A look at distance to the site's neighbours and density of states near the Fermi level in point defects in crystals that contain beryllium

Here 7 point defects in crystals that contain beryllium are set side by side by their distance to the site's neighbours and density of states near the Fermi level. Every value was computed with r2SCAN using VASP.

| crystal | crystal structure | defect | mean distance to neighbours (Å) | DOS within 0.4 eV of the Fermi level (states/eV per atom) |
|---|---|---|---|---|
| Be4CdAu3 | R3 | 12.5% Zn | 2.84 | 0.2 |
| TiBe12 | I4/mmm | Sc-doped, cell of 52 atoms | 2.72 | 0.2 |
| ZrBeB | P-6m2 | Sc-doped, cell of 24 atoms | 2.65 | 0.4 |
| BeAu | P2_13 | 25% In | 2.64 | 0.2 |
| LiBeCuIr | F-43m | Ag-doped, cell of 32 atoms | 2.46 | 0.2 |
| BeCo | CsCl type | Al-doped, cell of 32 atoms | 2.33 | 0.7 |
| HfBe2 | P6/mmm | Ga-doped, cell of 36 atoms | 2.25 | 0.5 |

The distance to the site's neighbours spans a range from 2.25 Å for Ga-doped HfBe2 up to 2.84 Å for Be4CdAu3 with 12.5% Zn. The distance to the site's neighbours and the density of states near the Fermi level tend to pull in opposite directions: where the distance to the site's neighbours is larger, the density of states near the Fermi level is usually lower. The trend does not always hold. Sc-doped ZrBeB has a larger distance to the site's neighbours than Ag-doped LiBeCuIr (2.65 Å against 2.46 Å), yet its density of states near the Fermi level is higher: 0.4 states/eV per atom compared with 0.2 states/eV per atom. A near tie in distance to the site's neighbours (2.65 Å for Sc-doped ZrBeB, 2.64 Å for BeAu with 25% In) does not carry over to the density of states near the Fermi level, which is 0.4 states/eV per atom for Sc-doped ZrBeB and 0.2 states/eV per atom for BeAu with 25% In.